## The effective electron mass and minimum direct gap of crystals that contain nitrogen

The table lists the effective electron mass and minimum direct gap of 17 crystals that contain nitrogen, calculated with WC in GPAW. All structures used here had previously been relaxed with PBEsol.

```
crystal     structure  electron mass (mₑ)  minimum direct gap (eV)
LiNO3            R-3c                3.74                      3.4
NaN3             R-3m                1.49                      4.4
CaBe2N2         P-3m1                0.64                      2.8
MgBe2N2         P-3m1                0.49                      5.1
Si2N2O         Cmc2_1                0.46                      5.0
ScInN2          P-3m1                0.39                      1.1
ZnBe2N2         P-3m1                0.33                      3.6
Si2Ge3SnN8         Pm                0.31                      2.2
AlN          wurtzite                0.30                      4.1
SiGeSnN4           Cm                0.28                      1.1
Be2CdN2         P-3m1                0.22                      1.6
YGaN2           P-4m2                0.22                      1.7
ScGaN2           P3m1                0.21                      2.3
Al2GaInN4       P-42m                0.21                      1.9
Ga3AlN4          P3m1                0.21                      2.4
Al2GaP2N        I-4m2                0.12                      0.4
GaInN2           P3m1                0.05                      0.3
```

As a tendency, crystals whose effective electron mass is larger also have a larger minimum direct gap. A counterexample is ScInN2, whose effective electron mass of 0.39 mₑ is larger than the 0.21 mₑ of Ga3AlN4, while its minimum direct gap, 1.1 eV, is smaller than the 2.4 eV found for Ga3AlN4. The comparison of LiNO3 with Si2N2O runs counter to the tendency as well: a larger effective electron mass, 3.74 mₑ as opposed to 0.46 mₑ, goes with a minimum direct gap that is smaller, 3.4 eV as opposed to 5.0 eV. In the table, the largest effective electron mass belongs to LiNO3 (3.74 mₑ) and the smallest effective electron mass to GaInN2 (0.05 mₑ).